I calculated the lattice parameter a, density and minimum optical phonon frequency of 6 crystals of space group P-62m with PBE in SIESTA, and the results are in the table below.

<table>
<tr><th>crystal</th><th>a (Å)</th><th>density (g/cm³)</th><th>min. optical phonon at Γ (cm⁻¹)</th></tr>
<tr><td>CaAgAs</td><td>7.277</td><td>5.6</td><td>75</td></tr>
<tr><td>Rb5CuSe3</td><td>9.077</td><td>3.3</td><td>21</td></tr>
<tr><td>Y3Te3N</td><td>7.536</td><td>5.5</td><td>63</td></tr>
<tr><td>Sc3Te3N</td><td>7.232</td><td>5.0</td><td>38</td></tr>
<tr><td>CaInAs</td><td>8.001</td><td>4.8</td><td>−66</td></tr>
<tr><td>Lu3Te3N</td><td>7.439</td><td>8.0</td><td>46</td></tr>
</table>

As a rule, a higher minimum optical phonon frequency goes with a higher density in this table, with some exceptions. This does not hold for CaAgAs and Lu3Te3N. Although CaAgAs has a higher minimum optical phonon frequency, 75 cm⁻¹ against 46 cm⁻¹, its density of 5.6 g/cm³ is lower than the 8.0 g/cm³ of Lu3Te3N. Of all the crystals here, CaAgAs has the highest minimum optical phonon frequency (75 cm⁻¹), while CaInAs has the lowest (−66 cm⁻¹). You will see some negative values among the phonon frequencies. These are how imaginary frequencies are written here, and an imaginary frequency tells us the structure is not stable as given.